# Crystals that contain rhenium, volume per atom and formation energy

This entry collects volume per atom and formation energy of 8 crystals that contain rhenium. We calculated everything with SevenNet-0, using SevenNet. Mean atomic mass comes straight from the formula, not from the calculations.

| crystal | mean atomic mass (u) | volume per atom (Å³) | formation energy (eV/atom) |
|---|---|---|---|
| NaLi4ReO6 (C2) | 28 | 9.83 | −1.9234 |
| Li2IrReO6 (R3) | 49 | 10.24 | −1.5143 |
| TiReSi (P-62m) | 87 | 14.45 | −0.7564 |
| Ba2ReGeO6 (P-3m1) | 63 | 14.94 | −2.0934 |
| ZrHfRe2Si2 (Pm) | 116 | 16.12 | −0.7710 |
| ZrHfRe2Si2 (P-62m) | 116 | 16.12 | −0.7716 |
| ZrReSi (P-62m) | 102 | 16.35 | −0.7636 |
| K2ReI4Cl2 (I4/mmm) | 94 | 37.63 | −0.9821 |

Roughly speaking, volume per atom follows mean atomic mass: a higher mean atomic mass mostly goes with a larger volume per atom. Not every pair follows it. For ZrHfRe2Si2 (Pm) the mean atomic mass is 116 u and for K2ReI4Cl2 it is 94 u, but the volume per atom of ZrHfRe2Si2 (Pm) (16.12 Å³) is smaller than that of K2ReI4Cl2 (37.63 Å³). The volume per atom runs from 9.83 Å³ for NaLi4ReO6 up to 37.63 Å³ for K2ReI4Cl2.